The table below lists the maximum atomic spin moments of 14 crystals of four elements, calculated with r2SCAN+rVV10 in VASP. The geometries were not optimized with the present method. They had been relaxed with PBE in advance. The mean atomic mass in the table is not a calculated result but follows directly from the chemical formula.

```
crystal              mean atomic mass (u)  max. spin moment of an atom (μB)
Al4CoNi2Pt (I4/mmm)                    60                              1.36
Fe2NiPtB2 (Fmm2)                       65                              2.62
Ti3Co3SiGe2 (P-6)                      55                              0.68
CrWSiN (Pmm2)                          69                              1.67
MnCdAsI (P3m1)                         92                              4.32
SrMn4PbO6 (Cmmm)                       51                              3.89
Ba2LaNi3O7 (Pmmm)                      54                              1.37
Gd2YSbC (P4/mmm)                      107                              6.92
Hf2TiNbO8 (P-4m2)                      52                              0.42
Cs2TiAgF6 (Fm-3m)                      54                              0.91
RuSnPb2O6 (I4/m)                       73                              1.46
Rb2TiAgF6 (Fm-3m)                      44                              0.91
GdY2SbC (P4/mmm)                       94                              6.88
Ba2RuSnO6 (Fm-3m)                      59                              1.53
```

Of all crystals listed, Gd2YSbC shows the largest maximum atomic spin moment (6.92 μB). At the other end of the range stands Hf2TiNbO8, with 0.42 μB. Ordering the crystals by mean atomic mass shows that the maximum atomic spin moment mostly follows. Those with a higher mean atomic mass usually have a larger maximum atomic spin moment. A counterexample is provided by Al4CoNi2Pt and SrMn4PbO6. The former has the higher mean atomic mass, 60 u as opposed to 51 u, but the smaller maximum atomic spin moment, 1.36 μB as opposed to 3.89 μB. For the rest of the table the mean maximum atomic spin moment is 3.20 μB, whereas for the 4 crystals that contain titanium it is 0.73 μB.